**Data set of density and formation energy for crystals that contain hydrogen**

For 19 crystals that contain hydrogen, the table reports the density and formation energy. These are calculated values: VASP was used with r2SCAN throughout.

| crystal | structure | density (g/cm³) | formation energy (eV/atom) |
|---|---|---|---|
| CsZnH3 | cubic perovskite | 4.876 | 0.010 |
| NiHO2 | Cmcm | 4.968 | -1.010 |
| NaHO | P2_1/m | 2.164 | -1.457 |
| ZrTeH2O6 | R-3 | 5.742 | -1.648 |
| TiZnH6 | R-3m | 3.848 | 0.297 |
| NaAs3H2O9 | P-1 | 3.773 | -1.379 |
| ThFe2H2 | P6/mmm | 9.468 | -0.086 |
| CaCuH3 | cubic perovskite | 3.811 | -0.362 |
| CaH2 | rutile | 1.482 | -0.546 |
| CdB2H8 | P4_2nm | 2.266 | -0.030 |
| ZrHfH4 | Fd-3m | 8.512 | -0.580 |
| ThCo2H2 | P6/mmm | 10.554 | -0.171 |
| CaCdH2Cl2O2 | P3m1 | 3.452 | -1.809 |
| SrHF | P4/nmm | 3.615 | -2.446 |
| BaH2 | rutile | 3.077 | -0.458 |
| NaHS | P2_1/m | 1.842 | -0.826 |
| BaAsH | R3m | 4.479 | -0.910 |
| Ca3H2I4 | I4/mmm | 2.971 | -1.358 |
| Zn2PH | P-6m2 | 4.221 | 0.087 |

Knowing the formation energy of a crystal in this set does not tell you much about its density.